Computed maximum instantaneous d-shell moments in crystals that contain rhodium

For this exercise I calculated the maximum instantaneous d-shell moments of 9 crystals that contain rhodium with PBEsol+DMFT, running w2dynamics 1.1.5 on the bands of Quantum ESPRESSO 7.5, and collected the results in the table below. The crystal structures come from an earlier relaxation with r2SCAN. DMFT describes the paramagnet at 600 K. The formula alone fixes the mean atomic mass, so this column does not depend on the calculations.

| crystal | mean atomic mass (u) | max. instantaneous moment of a d shell (μB) |
|---|---|---|
| Al2RhIr (Heusler) | 87.27 | 1.13 |
| SrRhGe3 (I4mm) | 81.68 | 1.14 |
| AlGaRh2 (R-3m) | 75.63 | 1.16 |
| BaRh2As2 (I4/mmm) | 98.60 | 1.21 |
| AuRh (P4/mmm) | 149.94 | 1.28 |
| RhIr (R-3m) | 147.56 | 1.29 |
| TiRhAs (half-Heusler) | 75.23 | 1.56 |
| Co6NiRh (Pmm2) | 64.40 | 1.65 |
| CrRh3 (Cu3Au type) | 90.18 | 2.83 |

Maximum instantaneous d-shell moment does not follow mean atomic mass here in any way I can make out. No crystal in the table has a maximum instantaneous d-shell moment above that of CrRh3 (2.83 μB) or below that of Al2RhIr (1.13 μB).